# Films that contain tellurium: calculated ionisation energy and electron affinity

For 8 films that contain tellurium I computed the ionisation energy and electron affinity with LDA. The calculations were carried out in SIESTA 5.4.2, and the table summarizes the results. Before these calculations, I had relaxed all structures with PBEsol.

| crystal | crystal structure | film | ionisation energy (eV) | electron affinity (eV) |
|---|---|---|---|---|
| CdHgTeS(11-20) | R3m | 4.4 Å | 5.673 | 3.847 |
| Zn4CdTe5(11-20) | R3m | 4.3 Å | 5.530 | 2.996 |
| Hg3Te2Se(11-20) | P3m1 | 6.8 Å | 5.165 | 4.088 |
| Mg5TeS4(100) | I-4m2 | 6.2 Å | 5.111 | 3.262 |
| Ge2TeS(010) | Cm | 6.0 Å | 4.972 | 4.359 |
| Ge3TeSeS(11-20) | P3m1 | 6.0 Å | 4.887 | 4.367 |
| RuSbTe(001) | P2_1/c | 6.1 Å | 4.784 | 4.747 |
| NiTeSe(11-20) | P3m1 | 3.7 Å | 4.600 | 4.517 |

The ionisation energy and the electron affinity broadly run against each other in this table. A higher ionisation energy usually comes with a smaller electron affinity. An exception is CdHgTeS(11-20): its ionisation energy of 5.673 eV is higher than that of Zn4CdTe5(11-20) (5.530 eV), but its electron affinity is larger, 3.847 eV compared with 2.996 eV. Of the crystals in the table, RuSbTe(001) has the largest electron affinity, 4.747 eV, and Zn4CdTe5(11-20) has the smallest, 2.996 eV.